Using PBE+D3(BJ) in GPAW, we calculated the minimum direct gap and interlayer binding energy of 8 sheets that contain selenium, and the results are listed below.

| crystal | form | minimum direct gap (eV) | binding energy of the two layers (J/m²) |
|---|---|---|---|
| Sb2Te2Se | parallel, Se over Sb | 0.461 | 0.378 |
| ScSbTe2Se | turned 180°, Se over a deeper Te | 0.489 | 0.387 |
| MoTeSe | parallel, Se over a hollow | 0.762 | 0.554 |
| In2TeSe | parallel, Se over Te | 0.861 | 0.185 |
| MoSeS | parallel, S over Se | 0.989 | 0.348 |
| SiSeS | turned 180°, Se over Si | 1.118 | 0.339 |
| WSeS | turned 180°, Se over S | 1.147 | 0.379 |
| MoSe2 | turned 180°, Se over a hollow | 1.515 | 0.492 |

The table spans minimum direct gap values from 0.461 eV for Sb2Te2Se up to 1.515 eV for MoSe2. In this table, minimum direct gap and interlayer binding energy show no clear relation to each other. A mean minimum direct gap of 0.643 eV applies to the 4 crystals that contain tellurium, against 1.192 eV for all other entries.